Calculated with LDA in CP2K, the band gap and mean nearest-neighbour distance of 13 crystals that contain aluminium are collected in the table below.

| crystal | structure | band gap (eV) | mean nearest-neighbour distance (Å) |
|---|---|---|---|
| ScAl2InN4 | P2/m | 1.76 | 2.0896 |
| Al2GaP3 | I-4m2 | 1.45 | 2.3464 |
| Al2In2AsP3 | P3m1 | 1.29 | 2.4322 |
| Al8Se7S | P3m1 | 1.06 | 2.4161 |
| Al8P7N | R3m | 0.83 | 2.2565 |
| TiAl2PbO6 | I-42m | 0.82 | 1.9474 |
| AlBAs2 | P3m1 | 0.25 | 2.1642 |
| Al3SbP2 | P3m1 | 0.23 | 2.3940 |
| Al4P2TeSe | Fmm2 | 0.00 | 2.4411 |
| Al3Ga3SbAs5 | P3m1 | 0.00 | 2.4484 |
| Al2NiCu4Ag | Pm | 0.00 | 2.5133 |
| AlGa2InSe6 | R3 | 0.00 | 2.5286 |
| AlIn4Sb4P | P4mm | 0.00 | 2.8013 |

The mean nearest-neighbour distance ranges from 1.9474 Å for TiAl2PbO6 to 2.8013 Å for AlIn4Sb4P. Crystals with a larger band gap mostly have a smaller mean nearest-neighbour distance. The tendency does not hold for Al2GaP3 and TiAl2PbO6. Of the two, Al2GaP3 has the larger band gap (1.45 eV against 0.82 eV), while its mean nearest-neighbour distance is larger: 2.3464 Å against 1.9474 Å. Likewise, Al2In2AsP3 has a larger band gap than AlBAs2 (1.29 eV and 0.25 eV, respectively), but the mean nearest-neighbour distance of Al2In2AsP3 is larger, at 2.4322 Å against 2.1642 Å.